Change in volume per atom, distance to the site's neighbours and maximum gap near the Fermi level: calculated values for point defects in crystals that contain mercury

The 8 point defects in crystals that contain mercury in this table are compared by change in volume per atom, distance to the site's neighbours and maximum gap near the Fermi level. The calculations used HISS and were run in the unnamed code.

```
crystal       crystal structure                      defect  change in volume (%)  mean distance to neighbours (Å)  max. gap near the Fermi level (eV)
Cu2HgGeS4                Pmn2_1  Cd-doped, cell of 32 atoms                 -0.04                             2.54                               1.947
Ag2HgSiSe2S2                 C2   O-doped, cell of 32 atoms                 -1.76                             1.58                               1.662
Zn3Hg2Se5                   R3m  Cd-doped, cell of 30 atoms                  1.47                             2.64                               1.077
CdHg2Se2S                Cmc2_1  Te-doped, cell of 36 atoms                  1.81                             2.77                               0.895
Ag2HgGeTe3S                  Cm  Se-doped, cell of 32 atoms                  0.81                             2.54                               0.818
GaHgSbTe                    R3m                      25% Se                 -2.08                             2.68                               0.597
HgTe                zinc blende  Ca-doped, cell of 32 atoms                  1.69                             2.98                               0.555
CuAgHgSiSe4                 I-4  Bi-doped, cell of 32 atoms                  2.09                             2.83                               0.544
```

No crystal in the table exceeds the change in volume per atom of Bi-doped CuAgHgSiSe4, which is 2.09 %, and none falls below that of GaHgSbTe with 25% Se, which is -2.08 %. As a rule, a larger change in volume per atom goes with a larger distance to the site's neighbours, though not in every case. Se-doped Ag2HgGeTe3S and GaHgSbTe with 25% Se run against this tendency. Although the change in volume per atom of Se-doped Ag2HgGeTe3S is larger, 0.81 % as against -2.08 %, its distance to the site's neighbours (2.54 Å) is smaller than that of GaHgSbTe with 25% Se (2.68 Å).